Let us work through a set of 7 films that contain phosphorus. Their ionisation energy, band gap and electron affinity were calculated with SIESTA 5.4.2 at the PBE+D3(BJ) level and are listed below. The atomic positions and cell shapes were taken from a relaxation with r2SCAN.

```
crystal           crystal structure    film  ionisation energy (eV)  band gap (eV)  electron affinity (eV)
CsCd4P3(11-20)                 R-3m   4.3 Å                     3.0           1.30                    1.66
Al2AsP(11-20)                   R3m   5.9 Å                     5.2           0.34                    4.90
In5Sb2AsP2(010)                  Cm   4.4 Å                     5.0           1.61                    3.35
In3AsP2(11-20)                 P3m1   8.5 Å                     5.0           1.30                    3.70
InB3Sb2P2(11-20)                R3m   9.3 Å                     4.7           0.40                    4.28
Ga6Sb2AsP3(100)                  C2  12.3 Å                     4.8           0.93                    3.84
MgGeP2(010)                  Pna2_1  16.3 Å                     5.2           1.40                    3.84
```

Of all the crystals listed, In5Sb2AsP2(010) has the largest band gap, 1.61 eV, while Al2AsP(11-20) has the smallest, 0.34 eV. As a rule, a larger band gap tends to come with a smaller electron affinity in this table, though not in every case. Compare MgGeP2(010) and CsCd4P3(11-20). MgGeP2(010) has the larger band gap, 1.40 eV against 1.30 eV. But its electron affinity, 3.84 eV, is larger than the 1.66 eV of CsCd4P3(11-20).